### Table of crystals of three elements with their longitudinal speed of sound, maximum zone-centre phonon frequency without LO shift, formation energy and elastic constant C12

I calculated the longitudinal speed of sound, maximum zone-centre phonon frequency without LO shift, formation energy and elastic constant C12 for 6 crystals of three elements with PET-OMat-S, using UPET 0.3.1, and put the results in the table below.

```
crystal,longitudinal speed of sound (km/s),"max. phonon at Γ, no LO shift (cm⁻¹)",formation energy (eV/atom),C12 (GPa)
MgAuSb (half-Heusler),3.202,174,-0.3997,53
Sc2Fe17C3 (R-3m),5.620,717,-0.0880,89
ZnNi2Pb (Heusler),3.482,163,0.1026,103
Ga4CuIr (I422),3.951,252,-0.2270,110
Co2Ni2Ru (R-3m),5.885,279,0.1149,135
FeNi2Pt (P-3m1),4.922,292,-0.0266,152
```

Broadly, the crystals with a higher maximum zone-centre phonon frequency without LO shift are the ones with a higher longitudinal speed of sound, though there are exceptions. It doesn't hold for MgAuSb and ZnNi2Pb. With 174 cm⁻¹ against 163 cm⁻¹, MgAuSb has the higher maximum zone-centre phonon frequency without LO shift of the two, yet its longitudinal speed of sound (3.202 km/s) is lower than that of ZnNi2Pb (3.482 km/s).